Effective electron mass and band gap: calculated values for crystals that contain aluminium

For 14 crystals that contain aluminium, the effective electron mass and band gap were calculated with LDA in GPAW 26.7.0. The results are listed in the table below. The structures used here come from an earlier relaxation with r2SCAN. Unlike the calculated properties, the mean atomic mass requires nothing beyond the formula.

| crystal | mean atomic mass (u) | electron mass (mₑ) | band gap (eV) |
|---|---|---|---|
| AlB2PN2 (I-4m2) | 17.9 | 0.345 | 1.058 |
| GaAl3N4 (Cm) | 25.8 | 0.284 | 3.629 |
| YAl2GaO6 (R3) | 30.9 | 0.383 | 4.051 |
| GaAlN2 (Pca2_1) | 31.2 | 0.264 | 3.138 |
| Al3BAs2P2 (Pm) | 37.9 | 0.357 | 0.579 |
| AlGa5N6 (R3) | 38.3 | 0.206 | 2.411 |
| Al5GaSbAs3P2 (Cm) | 51.1 | 0.310 | 0.883 |
| Al2Ga2SbAs2P (Ama2) | 62.0 | 0.141 | 0.622 |
| Al2Ga2SbAs2P (Aem2) | 62.0 | 0.142 | 0.598 |
| Al3In2As4P (Cm) | 64.1 | 0.068 | 0.821 |
| AlGa4As5 (Cm) | 68.0 | 0.035 | 0.577 |
| AlGa4As5 (R3m) | 68.0 | 0.030 | 0.478 |
| AlIn3As2P2 (Cmm2) | 72.9 | 0.042 | 0.453 |
| Al2InSb3 (Imm2) | 89.0 | 0.042 | 0.587 |

Crystals with a larger effective electron mass tend to have a lower mean atomic mass. The tendency does not hold for Al3BAs2P2 and GaAl3N4. The effective electron mass of Al3BAs2P2, 0.357 mₑ, is larger than that of GaAl3N4, 0.284 mₑ, but its mean atomic mass, 37.9 u, is higher than the 25.8 u of GaAl3N4. Among the 3 crystals that contain indium, the effective electron mass averages 0.051 mₑ, and among the others it averages 0.227 mₑ. The effective electron mass ranges from 0.030 mₑ for AlGa4As5 (R3m) to 0.383 mₑ for YAl2GaO6.